### Density of states near the Fermi level and work function of sheets that contain tellurium

GPAW calculations at the r2SCAN level gave the density of states near the Fermi level and work function of 6 sheets that contain tellurium shown in the table. The geometries were taken from earlier relaxations with PBEsol.

```
crystal	DOS within 0.2 eV of the Fermi level (states/eV per atom)	work function (eV)
NbMoTe4	0.6	5.10
TaMoTe4	0.6	5.06
VMoTe4	0.6	4.96
TiTaTe2S2	0.5	4.75
MoTe2	0.2	4.54
ReMoTe4	0.3	4.48
```

Crystals with a larger work function mostly also have a higher density of states near the Fermi level. MoTe2 has a larger work function than ReMoTe4 (4.54 eV against 4.48 eV), but its density of states near the Fermi level is lower (0.2 states/eV per atom against 0.3 states/eV per atom).